This update covers 15 zinc-doped crystals, with the density of states near the Fermi level and substitution energy of each calculated with r2SCAN in the unnamed code.

| crystal | crystal structure | defect | DOS within 0.4 eV of the Fermi level (states/eV per atom) | substitution energy (eV) |
|---|---|---|---|---|
| CoNi4Si10 | Immm | Zn-doped, cell of 30 atoms | 0.251 | 3.5 |
| TaC | rock salt | Zn-doped, cell of 54 atoms | 0.278 | 3.4 |
| Ni2Pt2SiGe3 | Pm | Zn-doped, cell of 32 atoms | 0.329 | 2.0 |
| Ti10Ga6C | P-31m | Zn-doped, cell of 51 atoms | 0.861 | 1.0 |
| Th2Ga | I4/mcm | Zn-doped, cell of 24 atoms | 0.979 | 0.8 |
| La2GaIn | P4/mmm | Zn-doped, cell of 32 atoms | 0.610 | 0.5 |
| MgAlAu2 | P6_3/mmc | Zn-doped, cell of 32 atoms | 0.212 | 0.4 |
| Nb | bcc | Zn-doped, cell of 32 atoms | 1.292 | 0.0 |
| AlIn | P4/mmm | Zn-doped, cell of 32 atoms | 0.415 | 0.0 |
| NiPdSi2 | Pmn2_1 | Zn-doped, cell of 32 atoms | 0.257 | 0.0 |
| FeNi3 | Cu3Au type | Zn-doped, cell of 32 atoms | 0.564 | -0.1 |
| Fe | fcc | Zn-doped, cell of 27 atoms | 0.822 | -0.2 |
| Ti | hcp | Zn-doped, cell of 36 atoms | 1.104 | -0.3 |
| YPt2Ge2 | Cmme | Zn-doped, cell of 30 atoms | 0.422 | -0.3 |
| Cu2GeS3 | Imm2 | Zn-doped, cell of 30 atoms | 0.121 | -0.4 |

Knowing the density of states near the Fermi level of a crystal in this table tells us little about its substitution energy. Zn-doped CoNi4Si10 comes out on top for substitution energy with 3.5 eV, while Zn-doped Cu2GeS3 sits at the bottom with -0.4 eV. We treat the defects as neutral, with energies given for exchange of atoms with the pure elements.